Point defects in crystals that contain tungsten: change in volume per atom, gap between filled and empty levels and distance to the site's neighbours

Listed are 8 point defects in crystals that contain tungsten together with their change in volume per atom, gap between filled and empty levels and distance to the site's neighbours. The values were calculated in the unnamed plane-wave code with HSE06.

| crystal | crystal structure | defect | change in volume (%) | gap between filled and empty levels (eV) | mean distance to neighbours (Å) |
|---|---|---|---|---|---|
| WSi2 | P6_222 | 16.7% Sn | 7.8 | 0.2 | 2.72 |
| CaWO4 | I4_1/a | Ba-doped, cell of 24 atoms | 7.4 | 5.9 | 2.66 |
| SrWO4 | I4_1/a | 10% Lu | -2.4 | 0.1 | 2.40 |
| BaWO4 | I4_1/a | 3.12% Se | 3.3 | 4.3 | 2.31 |
| ZnWO4 | P2/c | Hf-doped, cell of 24 atoms | 1.2 | 0.0 | 2.09 |
| AlWO4 | C2/m | B-doped, cell of 36 atoms | 2.4 | 1.6 | 2.04 |
| WO3 | P6/mmm | Cu-doped, cell of 24 atoms | -1.5 | 0.0 | 1.90 |
| MgWO4 | P2/c | P-doped, cell of 24 atoms | 12.9 | 1.9 | 1.72 |

A tendency can be seen for the gap between filled and empty levels to be larger in those crystals whose change in volume per atom is larger. One departure from this pattern concerns WSi2 with 16.7% Sn and BaWO4 with 3.12% Se. The change in volume per atom of WSi2 with 16.7% Sn is larger (7.8 % against 3.3 %), while its gap between filled and empty levels is smaller (0.2 eV against 4.3 eV). The same departure is seen for P-doped MgWO4 relative to Ba-doped CaWO4: with 12.9 % against 7.4 %, P-doped MgWO4 has the larger change in volume per atom, and yet its gap between filled and empty levels (1.9 eV) is smaller than that of Ba-doped CaWO4 (5.9 eV).